The rows hold 6 crystals of space group Cm that contain oxygen. Their minimum direct gap and effective electron mass are calculated values, obtained with SCAN in VASP 6.6.1. Before these calculations, each structure was relaxed with r2SCAN. Mean atomic masses follow from the formulas. They are not results of the calculations.

```
crystal     minimum direct gap (eV)  electron mass (mₑ)  mean atomic mass (u)
Mg2Zn3O5                      2.028                0.27                 32.47
AlGa2InO6                     2.674                0.28                 37.72
Zr2HfTiO8                     3.510                1.05                 44.73
CdSnO3                        0.614                0.16                 55.82
Zr2SnPb3O9                    3.384                0.37                 71.12
Nb2SnPb3O9                    1.857                0.95                 71.34
```

Where the effective electron mass is larger, the minimum direct gap is mostly larger too. Nb2SnPb3O9 breaks the tendency. With 0.95 mₑ, its effective electron mass is larger than the 0.28 mₑ of AlGa2InO6. Its minimum direct gap of 1.857 eV is smaller than the 2.674 eV of AlGa2InO6. The minimum direct gap of Zr2HfTiO8 is the largest here, at 3.510 eV. That of CdSnO3 is the smallest, at 0.614 eV.